For 8 crystals of three elements we calculated the electronic permittivity and minimum direct gap with PBEsol in VASP 6.6.1, and the results are in the table below. Before these calculations, all structures were relaxed with PBE. Keep in mind that the mean atomic mass is worked out from the formula alone.

| crystal | mean atomic mass (u) | electronic relative permittivity | minimum direct gap (eV) |
|---|---|---|---|
| Tl3I2Br (P-6m2) | 157.81 | 5.2 | 1.89 |
| Cs2BrCl (R-3m) | 95.29 | 2.5 | 4.31 |
| Na3TaSe4 (I-43m) | 70.73 | 5.7 | 1.59 |
| CsCdF3 (cubic perovskite) | 60.46 | 2.6 | 3.98 |
| BaSr3F8 (Pm-3m) | 46.01 | 2.3 | 6.54 |
| SrCa2F6 (I4/mmm) | 31.31 | 2.3 | 6.88 |
| Al2GaN3 (P3m1) | 27.62 | 5.1 | 2.78 |
| Al2CS (R3m) | 24.51 | 7.2 | 1.73 |

- On the whole, the minimum direct gap and the electronic permittivity move in opposite directions: a larger minimum direct gap tends to come with a lower electronic permittivity.
- Al2CS and Na3TaSe4 go the other way. Although the minimum direct gap of Al2CS (1.73 eV) is larger than that of Na3TaSe4 (1.59 eV), the electronic permittivity of Al2CS (7.2) is higher than that of Na3TaSe4 (5.7).
- If we split the table, the 3 crystals that contain fluorine average 2.4 in electronic permittivity, and the remaining ones 5.1.